This table gives calculated values, not measured ones: the mean nearest-neighbour distance and surface energy of 10 films that contain silver, obtained with PBEsol in GPAW.

```json
[
  {"crystal": "CoAgO2(11-20)", "crystal structure": "R-3m", "film": "8.5 Å", "mean nearest-neighbour distance (Å)": 1.915, "surface energy (J/m²)": 1.54},
  {"crystal": "InAgS2(110)", "crystal structure": "I-42d", "film": "6.2 Å", "mean nearest-neighbour distance (Å)": 2.426, "surface energy (J/m²)": 0.42},
  {"crystal": "AgBiS2(11-20)", "crystal structure": "R-3m", "film": "8.0 Å", "mean nearest-neighbour distance (Å)": 2.469, "surface energy (J/m²)": 0.49},
  {"crystal": "NiCu3Ag2(100)", "crystal structure": "C2/m", "film": "4.0 Å", "mean nearest-neighbour distance (Å)": 2.516, "surface energy (J/m²)": 1.51},
  {"crystal": "AgBi2S3Cl(010)", "crystal structure": "P2_1/m", "film": "6.0 Å", "mean nearest-neighbour distance (Å)": 2.533, "surface energy (J/m²)": 0.53},
  {"crystal": "NaAgBrCl(11-20)", "crystal structure": "R3m", "film": "6.1 Å", "mean nearest-neighbour distance (Å)": 2.583, "surface energy (J/m²)": 0.25},
  {"crystal": "LuAgSe2(001)", "crystal structure": "P2_12_12_1", "film": "20.1 Å", "mean nearest-neighbour distance (Å)": 2.643, "surface energy (J/m²)": 0.53},
  {"crystal": "BaAg2As2(100)", "crystal structure": "I4/mmm", "film": "9.0 Å", "mean nearest-neighbour distance (Å)": 2.721, "surface energy (J/m²)": 0.76},
  {"crystal": "Li3Ag2(110)", "crystal structure": "P4/mmm", "film": "4.5 Å", "mean nearest-neighbour distance (Å)": 2.723, "surface energy (J/m²)": 0.66},
  {"crystal": "LiCdAg2(110)", "crystal structure": "Heusler", "film": "4.6 Å", "mean nearest-neighbour distance (Å)": 2.795, "surface energy (J/m²)": 0.82}
]
```

We find no clear link between the mean nearest-neighbour distance and the surface energy in this set. NaAgBrCl(11-20) marks the lower end of the surface energy values with 0.25 J/m², and CoAgO2(11-20) the upper end with 1.54 J/m².